Using GPAW 26.7.0, the electron affinity and ionisation energy were calculated at the HSE06@PBE level for 10 films with (110) faces that contain silicon, and the values are summarised in the following table. The structures were not relaxed in this step but had already been optimised with PBEsol.

| crystal | crystal structure | film | electron affinity (eV) | ionisation energy (eV) |
|---|---|---|---|---|
| SnSiO4(110) | C222_1 | 5.1 Å | 5.15 | 9.563 |
| Si3GeC2(110) | C222_1 | 13.6 Å | 3.94 | 5.029 |
| ZrSiO4(110) | F-43m | 11.7 Å | 3.84 | 6.815 |
| Mg2Si(110) | antifluorite | 11.2 Å | 3.50 | 4.236 |
| SiO2(110) | rutile | 11.8 Å | 3.40 | 9.345 |
| Si3Ge(110) | Pmn2_1 | 10.4 Å, H-capped | 3.33 | 5.279 |
| SiC(110) | zinc blende | 20.0 Å, H-capped | 3.21 | 5.665 |
| HfSiO4(110) | I4_1/amd | 11.6 Å | 2.80 | 9.191 |
| Lu2Si2O7(110) | C2/m | 5.3 Å | 2.45 | 7.793 |
| Y2Si2O7(110) | C2/m | 16.1 Å | 1.72 | 7.703 |

Of the crystals considered, SnSiO4(110) has the largest electron affinity, at 5.15 eV, whereas Y2Si2O7(110), at 1.72 eV, has the smallest. The electron affinity gives no useful indication of the ionisation energy for the crystals listed here.